## Values of maximum shift of a host atom, density of states near the Fermi level and outward shift of the neighbours for point defects in crystals that contain hafnium

With rVV10 in the unnamed code, the maximum shift of a host atom, density of states near the Fermi level and outward shift of the neighbours were calculated for 8 point defects in crystals that contain hafnium, and the table collects the results.

```
crystal     crystal structure                                                defect  max. shift of a host atom (Å)  DOS within 0.4 eV of the Fermi level (states/eV per atom)  mean outward shift of neighbours (Å)
HfWSe2S2                 P3m1            Se vacancy (next to 3 W), cell of 23 atoms                          0.173                                                        0.3                                 −0.04
HfPtTe2Se2               P3m1                          Hf vacancy, cell of 23 atoms                          0.124                                                        0.4                                  0.02
ZrHfTe2Se2               P2/m                          Zr vacancy, cell of 23 atoms                          0.405                                                        0.4                                  0.05
Hf4TiSe10               P-3m1            Se vacancy (site 5 of 5), cell of 44 atoms                          0.332                                                        0.3                                  0.30
Hf3TaTeSe7               P3m1            Se vacancy (site 5 of 7), cell of 35 atoms                          0.329                                                        0.4                                  0.30
Zr2HfNbTe8               C2/m            Te vacancy (site 2 of 4), cell of 23 atoms                          0.569                                                        0.5                                  0.41
Hf3TaSe6S2               P2/m  Se vacancy (next to 1 Hf and 2 Ta), cell of 35 atoms                          0.491                                                        0.3                                  0.42
Hf2Te3S                  C2/m                           S vacancy, cell of 35 atoms                          0.516                                                        0.3                                  0.45
```

Crystals with a larger maximum shift of a host atom tend to have a larger outward shift of the neighbours as well. The tendency does not hold for the Zr vacancy in ZrHfTe2Se2 and the Se vacancy in Hf3TaTeSe7: the maximum shift of a host atom of the Zr vacancy in ZrHfTe2Se2 is larger (0.405 Å against 0.329 Å), but its outward shift of the neighbours, 0.05 Å, is smaller than that of the Se vacancy in Hf3TaTeSe7, 0.30 Å.